This table gives maximum zone-centre phonon frequency without LO shift, elastic constant C12 and elastic constant C33 for 14 crystals of three elements. The values are not measured. They were calculated with PET-OMAD-S, using UPET.

| crystal | structure | max. phonon at Γ, no LO shift (cm⁻¹) | C12 (GPa) | C33 (GPa) |
|---|---|---|---|---|
| Ti2Al5Mo | P4/mmm | 342 | 112.0 | 185.9 |
| TaNb2N3 | R32 | 546 | 177.4 | 694.2 |
| Zr3WN4 | P-6m2 | 626 | 161.3 | 420.2 |
| SrPdTe | I4_1md | 194 | 31.0 | 131.9 |
| CdPb3S4 | R-3m | 235 | 44.7 | 84.9 |
| Zn3HgTe4 | P3m1 | 192 | 36.4 | 90.3 |
| TaNb2C3 | P-6m2 | 608 | 148.5 | 609.3 |
| ZrWN | P4/nmm | 460 | 233.8 | 187.1 |
| LiAuSn2 | P-3m1 | 385 | 46.1 | 51.1 |
| Ti3GaC2 | P6_3/mmc | 666 | 91.2 | 271.7 |
| ZrHf3N4 | P4/mmm | 533 | 226.8 | 577.0 |
| Ti3SiGe2 | P6_3/mmc | 377 | 86.2 | 167.4 |
| LaIr2Si2 | I4/mmm | 405 | 124.8 | 221.9 |
| Zr2Nb3N5 | R-3m | 554 | 143.2 | 358.1 |

In general, the elastic constant C12 is higher where the elastic constant C33 is higher, although there are exceptions. The tendency does not hold for TaNb2C3 and ZrWN. For TaNb2C3, the elastic constant C33 is 609.3 GPa and the elastic constant C12 is 148.5 GPa. For ZrWN, they are 187.1 GPa and 233.8 GPa. So TaNb2C3 has the higher elastic constant C33 but the lower elastic constant C12. Among these crystals, the elastic constant C33 ranges from 51.1 GPa for LiAuSn2 to 694.2 GPa for TaNb2N3. Averaged over the 3 crystals that contain niobium, the elastic constant C33 is 553.9 GPa. Averaged over the rest, it is 217.2 GPa.